### A comparison of crystals that contain titanium by formation energy and volume per atom

My calculations with MACE-MPA-0 in MACE gave the formation energy and volume per atom of the 17 crystals that contain titanium shown in the table.

```
crystal                 formation energy (eV/atom)  volume per atom (Å³)
TiCd (P4/nmm)                              −0.0616                 19.24
Ti2Mo3 (C2/m)                              −0.0868                 15.85
Ti2Cu (I4/mmm)                             −0.1135                 15.34
TiZn2 (cubic Laves)                        −0.1927                 15.09
TiAl (Pmmm)                                −0.1994                 16.64
TiTa3Ru2 (P4/mmm)                          −0.2939                 16.43
TiAs (NiAs type)                           −0.9264                 18.08
Zr3Ti3V2C4N4 (P2/m)                        −1.1789                 10.75
Hf2Ti4C3N3 (Cm)                            −1.3882                 10.61
Ba2TiRuO6 (Pmm2)                           −2.5481                 13.38
Sr4MgTi3O10 (I4/mmm)                       −2.8990                 13.43
Ba2CaTi4PbO12 (I4/mmm)                     −3.0278                 12.64
HfTi2O6 (P-3m1)                            −3.1692                  9.90
ZrTi3O8 (C2/m)                             −3.2337                 11.30
ZrHfTi2O8 (Cm)                             −3.3922                 13.30
ZrHf2TiO8 (Cmmm)                           −3.5012                 12.35
La4Ti3O12 (R-3)                            −3.5047                 12.53
```

There is a rough trend in the table. The crystals with a larger volume per atom usually also have a higher formation energy. For ZrHfTi2O8 and Hf2Ti4C3N3, the relation is reversed. The volume per atom of ZrHfTi2O8 is larger (13.30 Å³ against 10.61 Å³), but its formation energy is lower (−3.3922 eV/atom against −1.3882 eV/atom). TiAs is another exception: its volume per atom is larger than that of Ti2Cu (18.08 Å³ against 15.34 Å³), but its formation energy is lower (−0.9264 eV/atom against −0.1135 eV/atom). I found the highest formation energy for TiCd, at −0.0616 eV/atom, while the lowest belongs to La4Ti3O12, at −3.5047 eV/atom.